# Volume per atom and band gap of crystals of space group R3

The table lists the calculated volume per atom and band gap of 11 crystals of space group R3, obtained with vdW-DF-C09 in SIESTA. Mean atomic mass is fixed by the formula and needs no calculation.

```
crystal    mean atomic mass (u)  volume per atom (Å³)  band gap (eV)
Ti4Si3Ge                     44                  15.3           0.00
Li2TaNbO6                    38                  10.6           3.40
Zn2HgO3                      63                  13.5           0.00
KV2HO6                       24                  12.3           2.19
Ir4Si3Ge                    116                  13.7           0.00
Ga2InAs3                     80                  25.2           0.00
Li2TaSbO6                    41                  10.6           2.66
V2AgHO6                      31                  10.5           1.09
Na2NbBiO6                    44                  12.8           0.81
Hf3Ge3N8                     62                  13.3           1.07
Ga2InSb3                    103                  31.2           0.00
```

Crystals with a larger band gap generally have a smaller volume per atom. Li2TaNbO6 departs from this: its band gap is larger than that of V2AgHO6 (3.40 eV against 1.09 eV), yet its volume per atom is larger (10.6 Å³ against 10.5 Å³). The mean band gap is 1.69 eV for the 6 crystals that contain oxygen and 0.21 eV for the remainder.